This table summarizes density, mean nearest-neighbour distance and formation energy of 7 crystals that contain silicon, as computed at the PBEsol level with VASP 6.6.1. The formula alone determines the mean atomic mass listed in the table.

| crystal | structure | density (g/cm³) | mean nearest-neighbour distance (Å) | formation energy (eV/atom) | mean atomic mass (u) |
|---|---|---|---|---|---|
| HfIn2SiO7 | Cm | 6.1 | 1.832 | -2.4650 | 50 |
| SnSiO3 | Cm | 4.9 | 1.799 | -2.0337 | 39 |
| YTiSi | P4/nmm | 4.6 | 2.762 | -0.7137 | 55 |
| CoPd5Si2Ge | Amm2 | 9.7 | 2.381 | -0.5999 | 80 |
| Pd2Si | Pnnm | 9.2 | 2.435 | -0.4817 | 80 |
| Pd2SiGe | P2_1 | 8.7 | 2.480 | -0.4334 | 78 |
| Ru3Mo3SiGe2 | P-6 | 9.8 | 2.459 | -0.1603 | 85 |

In general, formation energy and mean atomic mass rise together in this set. Compared with CoPd5Si2Ge, Pd2SiGe has a higher formation energy (-0.4334 eV/atom versus -0.5999 eV/atom) and yet a lower mean atomic mass (78 u versus 80 u). On average, formation energy is -0.3979 eV/atom for the 3 crystals that contain germanium and -1.4235 eV/atom for the rest.